# Calculated values: surface energy and mean nearest-neighbour distance of films with (010) faces that contain germanium

For 11 films with (010) faces that contain germanium, the surface energy and mean nearest-neighbour distance given below were calculated with MACE-MPA-0 using MACE 0.3.16.

```
crystal         crystal structure    film  surface energy (J/m²)  mean nearest-neighbour distance (Å)
Al2SiGeO7(010)                 Cm   3.9 Å                  2.128                                1.774
Ge2SiN4(010)               P2_1/m   4.5 Å                  1.971                                1.738
Li4SiGeO6(010)                 Cm   4.7 Å                  0.619                                1.760
NiPdGe2(010)               P2_1/m   5.2 Å                  1.145                                2.387
ZrGeO4(010)                P2_1/c   9.3 Å                  0.871                                1.879
MgGeN2(010)                Pna2_1  13.3 Å                  1.808                                1.906
Pt2SiGe(010)               P2_1/m   3.6 Å                  0.878                                2.427
GeSnN2(010)                  Ima2   3.8 Å                  0.777                                1.883
Fe2SiGe(010)               Pmn2_1  11.0 Å                  1.875                                2.348
RbRu2Ge2(010)                Fddd   5.3 Å                  0.912                                2.623
W2MoSi5Ge(010)                 Cm   6.8 Å                  1.856                                2.558
```

The table shows no clear relation between the mean nearest-neighbour distance and the surface energy. Among the crystals listed, RbRu2Ge2(010) has the largest mean nearest-neighbour distance, at 2.623 Å, and Ge2SiN4(010) the smallest mean nearest-neighbour distance, at 1.738 Å.